Crystals of space group P4/mmm, effective electron mass and band gap

The 8 crystals of space group P4/mmm in the table are listed with their effective electron mass and band gap. These were obtained from calculations with MS2 in VASP 6.6.1. The crystal structures had been relaxed with r2SCAN beforehand. The mean atomic mass is not a calculated result. It follows from the formula.

```
crystal    electron mass (mₑ)  mean atomic mass (u)  band gap (eV)
BaSrTi2O6                 0.6                    42            2.2
LaYSc2O6                  0.6                    41            2.9
CsSnBr2Cl                 0.1                    89            0.6
LaYAl2O6                  0.5                    38            3.4
Ca2ScSbO6                 0.4                    34            1.9
BaSrHf2O6                 0.5                    68            3.9
LaLu2YO6                  0.6                    67            1.3
BaSrZr2O6                 0.5                    50            3.5
```

- In the table, BaSrHf2O6 has the largest band gap, at 3.9 eV, and CsSnBr2Cl has the smallest band gap, at 0.6 eV.
- No clear connection between the effective electron mass and the band gap can be seen here.
- The band gap increases at every step along BaSrTi2O6 2.2 eV, BaSrZr2O6 3.5 eV, BaSrHf2O6 3.9 eV, where only one element changes down a group.